The table below lists the volumes per atom of 12 crystals that contain arsenic, calculated with PBE in the unnamed code. The mean atomic mass listed in the table follows from the formula of each crystal and does not depend on the calculations.

\begin{tabular}{lrr}
\hline
crystal & volume per atom (Å³) & mean atomic mass (u) \\
\hline
In6Sb2As3P (P3m1) & 25.10 & 99 \\
Al2GaInAsP3 (Cm) & 22.81 & 51 \\
AlGaAs2N4 (P3m1) & 15.10 & 38 \\
Ga2AsN (P3m1) & 17.35 & 57 \\
Sr4LiGaAs4 (Cm) & 28.23 & 73 \\
AlInAsP (P-4m2) & 24.87 & 62 \\
WSiAs (P4/nmm) & 15.68 & 96 \\
Ba2AuPtAs2 (P-6m2) & 27.32 & 136 \\
Mg4As2O9 (P-3c1) & 10.17 & 26 \\
AlGa5As6 (P31m) & 23.66 & 69 \\
AlCoCuAs (Pmn2\_1) & 13.96 & 56 \\
Mg6BiSbAs2 (C2) & 27.25 & 63 \\
\hline
\end{tabular}

In the table, Sr4LiGaAs4 has the largest volume per atom and Mg4As2O9 the smallest, with values of 28.23 Å³ and 10.17 Å³ respectively. We can see a general tendency here: where the volume per atom is larger, the mean atomic mass is mostly higher as well. AlInAsP is one case that doesn't fit. Its volume per atom of 24.87 Å³ is larger than the 15.68 Å³ of WSiAs. Its mean atomic mass of 62 u is lower than the 96 u of WSiAs. With 27.32 Å³ and 27.25 Å³, Ba2AuPtAs2 and Mg6BiSbAs2 hardly differ in volume per atom, and yet the mean atomic mass of Ba2AuPtAs2, 136 u, is clearly distinct from that of Mg6BiSbAs2, 63 u.